**Computed values of elastic constant C12, density and maximum zone-centre phonon frequency without LO shift for crystals of three elements**

The following table gives calculated values for the elastic constant C12, density and maximum zone-centre phonon frequency without LO shift of 10 crystals of three elements. All values come from PET-OMAD-S calculations performed in UPET.

```json
[
  {"crystal": "LiBeSb", "structure": "P4/nmm", "C12 (GPa)": 23, "density (g/cm³)": 4.37, "max. phonon at Γ, no LO shift (cm⁻¹)": 489},
  {"crystal": "Si5Ge6Pb", "structure": "P-4m2", "C12 (GPa)": 32, "density (g/cm³)": 4.78, "max. phonon at Γ, no LO shift (cm⁻¹)": 390},
  {"crystal": "TaSi5Ge6", "structure": "P-4m2", "C12 (GPa)": 37, "density (g/cm³)": 4.81, "max. phonon at Γ, no LO shift (cm⁻¹)": 399},
  {"crystal": "Cd6SeS5", "structure": "P-3m1", "C12 (GPa)": 52, "density (g/cm³)": 6.27, "max. phonon at Γ, no LO shift (cm⁻¹)": 260},
  {"crystal": "MgHgS2", "structure": "P4/mmm", "C12 (GPa)": 53, "density (g/cm³)": 6.31, "max. phonon at Γ, no LO shift (cm⁻¹)": 278},
  {"crystal": "Al6Cu3Ir", "structure": "P3m1", "C12 (GPa)": 84, "density (g/cm³)": 6.10, "max. phonon at Γ, no LO shift (cm⁻¹)": 376},
  {"crystal": "MgGeN2", "structure": "P3m1", "C12 (GPa)": 110, "density (g/cm³)": 4.33, "max. phonon at Γ, no LO shift (cm⁻¹)": 816},
  {"crystal": "LiZn2Ru", "structure": "Heusler", "C12 (GPa)": 111, "density (g/cm³)": 7.62, "max. phonon at Γ, no LO shift (cm⁻¹)": 405},
  {"crystal": "TaNbRu2", "structure": "P4/mmm", "C12 (GPa)": 147, "density (g/cm³)": 12.70, "max. phonon at Γ, no LO shift (cm⁻¹)": 215},
  {"crystal": "CrIn6O12", "structure": "R-3", "C12 (GPa)": 331, "density (g/cm³)": 6.80, "max. phonon at Γ, no LO shift (cm⁻¹)": 677}
]
```

The elastic constant C12 ranges from 23 GPa for LiBeSb to 331 GPa for CrIn6O12. As a rule, those crystals whose density is higher also have an elastic constant C12 that is higher. Not every pair follows the trend. TaSi5Ge6, whose density is higher than that of MgGeN2 (4.81 g/cm³ versus 4.33 g/cm³), has an elastic constant C12 of 37 GPa, which is lower than the 110 GPa found for MgGeN2.